### Calculated maximum gap near the Fermi level, distance to the site's neighbours and change in volume per atom of point defects in crystals that contain carbon

The table lists the maximum gap near the Fermi level, distance to the site's neighbours and change in volume per atom of 9 point defects in crystals that contain carbon, calculated with PBEsol in VASP.

| crystal | crystal structure | defect | max. gap near the Fermi level (eV) | mean distance to neighbours (Å) | change in volume (%) |
|---|---|---|---|---|---|
| AlAuC2N4 | C2/m | 25% B | 2.0 | 1.3424 | -3.032 |
| GeC3O8 | C2 | 12.5% N | 3.0 | 1.4530 | -0.220 |
| Sr2SiCN4 | C2/m | Ga-doped, cell of 32 atoms | 1.3 | 1.7285 | 1.440 |
| VGaC2 | R3m | W-doped, cell of 28 atoms | 0.5 | 1.9729 | 1.141 |
| TiSiC2 | P3m1 | Ta-doped, cell of 36 atoms | 0.6 | 2.0232 | 0.525 |
| SiC | wurtzite | 5.56% Sb, −0.75% biaxial strain in the (0001) plane | 1.8 | 2.0662 | 1.322 |
| Si3GeC4 | P3m1 | 8.33% In | 1.6 | 2.1233 | 3.042 |
| Si4SnC5 | I-4 | P-doped, cell of 40 atoms | 1.4 | 2.2007 | 2.784 |
| MgAl2C2 | P-3m1 | 16.7% P | 1.6 | 2.3868 | 9.048 |

As a tendency, the distance to the site's neighbours is larger in those crystals whose change in volume per atom is larger. Ga-doped Sr2SiCN4 and Ta-doped TiSiC2 depart from this pattern. The change in volume per atom is larger for Ga-doped Sr2SiCN4 (1.440 %) than for Ta-doped TiSiC2 (0.525 %), yet the distance to the site's neighbours of Ga-doped Sr2SiCN4, at 1.7285 Å, is smaller than the 2.0232 Å found for Ta-doped TiSiC2. The change in volume per atom ranges from -3.032 % for AlAuC2N4 with 25% B to 9.048 % for MgAl2C2 with 16.7% P.